Below are the formation energy, band gap and effective hole mass of 8 crystals that contain tin. They were calculated with PBE+D3(BJ). The program was VASP 6.6.1. The column for mean atomic mass needs no calculation. It is taken from the chemical formula.

```
crystal     structure  formation energy (eV/atom)  band gap (eV)  mean atomic mass (u)  hole mass (mₑ)
SnPbSbP           R3m                      0.1453          0.375                119.66             0.3
SnPbP2           P3m1                      0.1111          0.459                 96.96             0.4
SiSn3Se6S2      P-3m1                     -0.3698          0.311                 76.85             1.9
Sn4Se5S3           Pm                     -0.4225          0.535                 80.49             0.7
Sn5Se2S8        P-3m1                     -0.4893          0.768                 67.20             0.5
ZnCdSn2O4      P4/nmm                     -1.1228          0.992                 59.90             0.7
Hf2SnS6         P-3m1                     -1.3065          0.906                 74.23             0.7
MgSnO2           Amm2                     -1.7565          0.571                 43.75             0.6
```

No crystal in the table has a band gap above that of ZnCdSn2O4, which is 0.992 eV. None has a band gap below that of SiSn3Se6S2, which is 0.311 eV. Crystals with a higher formation energy mostly have a smaller band gap. ZnCdSn2O4 and MgSnO2 go against this tendency. The formation energy of ZnCdSn2O4 is higher, at -1.1228 eV/atom against -1.7565 eV/atom. Yet its band gap is larger, at 0.992 eV against 0.571 eV.